### Values of density and elastic constant C44 across crystals that contain selenium

We ran PBE+D3(BJ) calculations in Quantum ESPRESSO on 9 crystals that contain selenium and collected their density and elastic constant C44 in the table below.

| crystal | structure | density (g/cm³) | C44 (GPa) |
|---|---|---|---|
| Al2SeS | R3m | 2.99 | 9.07 |
| Al2TeSe | R3m | 3.96 | 9.76 |
| GaInSeS | R3m | 4.91 | 11.16 |
| GaInSe2 | R3m | 5.35 | 11.77 |
| In2TeSe | R3m | 5.66 | 11.18 |
| Cs2HgSe | Heusler | 5.79 | 11.65 |
| SnSe2 | CdI2 type | 6.01 | 10.44 |
| BiSbTe2Se | R3m | 7.23 | 34.16 |
| HgSe | P3_221 | 8.96 | 19.38 |

The density and the elastic constant C44 mostly rise together here, with a few crystals out of step. For SnSe2 and GaInSe2 the rule breaks down. The density is 6.01 g/cm³ for SnSe2 and 5.35 g/cm³ for GaInSe2, while the elastic constant C44 is 10.44 GPa for SnSe2 and 11.77 GPa for GaInSe2, so the elastic constant C44 of SnSe2 is lower. The elastic constant C44 ranges from 9.07 GPa for Al2SeS up to 34.16 GPa for BiSbTe2Se.